### Electron affinity, ionisation energy and band gap for a set of single layers

In GPAW, we ran PBE+D3 calculations on 12 single layers. The table holds the resulting electron affinity, ionisation energy and band gap. The structures used here come from an earlier relaxation with PBE+D3(BJ), not with the method of the present calculations.

| crystal | electron affinity (eV) | ionisation energy (eV) | band gap (eV) |
|---|---|---|---|
| CuTe2Cl | 4.00 | 4.692 | 0.689 |
| Sb2Se3 | 4.11 | 4.967 | 0.853 |
| CuAgI2 | 3.24 | 4.996 | 1.753 |
| AuBr | 2.96 | 5.120 | 2.158 |
| InTe | 3.59 | 5.201 | 1.616 |
| SiP | 3.62 | 5.593 | 1.970 |
| Mg2SnBr6 | 3.42 | 6.305 | 2.888 |
| Hg2SiO4 | 3.82 | 6.618 | 2.795 |
| ZnCdBr4 | 3.49 | 7.040 | 3.553 |
| LiBiCl4 | 4.33 | 7.217 | 2.883 |
| CdHgCl4 | 4.84 | 7.684 | 2.847 |
| MgZnCl4 | 3.32 | 7.903 | 4.581 |

The largest electron affinity in the table belongs to CdHgCl4 and the smallest electron affinity to AuBr. The electron affinity and the band gap vary here without any evident relation to each other. The 4 crystals that contain chlorine have a mean electron affinity of 4.12 eV, the others one of 3.53 eV.